## Notes on minimum direct gaps of crystals of space group P-6m2

I ran r2SCAN calculations in VASP for 6 crystals of space group P-6m2 and collected their minimum direct gaps in the table below. Before these calculations I had relaxed all crystal structures with rVV10. Mean atomic mass is taken from the formula and is not an output of the runs.

```json
[
  {"crystal": "CdHgS2", "minimum direct gap (eV)": 0.34, "mean atomic mass (u)": 94.28},
  {"crystal": "MgCdS2", "minimum direct gap (eV)": 1.49, "mean atomic mass (u)": 50.21},
  {"crystal": "CdZnS2", "minimum direct gap (eV)": 0.69, "mean atomic mass (u)": 60.48},
  {"crystal": "GeSnC2", "minimum direct gap (eV)": 1.31, "mean atomic mass (u)": 53.84},
  {"crystal": "WMo3Te8", "minimum direct gap (eV)": 0.92, "mean atomic mass (u)": 124.37},
  {"crystal": "GeSiC2", "minimum direct gap (eV)": 1.87, "mean atomic mass (u)": 31.18}
]
```

Of all entries, GeSiC2 comes out with the largest minimum direct gap (1.87 eV). The smallest minimum direct gap is that of CdHgS2, at 0.34 eV. As a rule in this table, a higher mean atomic mass goes together with a smaller minimum direct gap.

I note WMo3Te8 against CdHgS2 as an exception: the mean atomic mass is 124.37 u vs. 94.28 u, so the mean atomic mass of WMo3Te8 is higher, while its minimum direct gap, 0.92 eV, is larger than the 0.34 eV I get for CdHgS2. Averaged over the 3 crystals that contain sulfur, the minimum direct gap is 0.84 eV. For the rest it is 1.37 eV.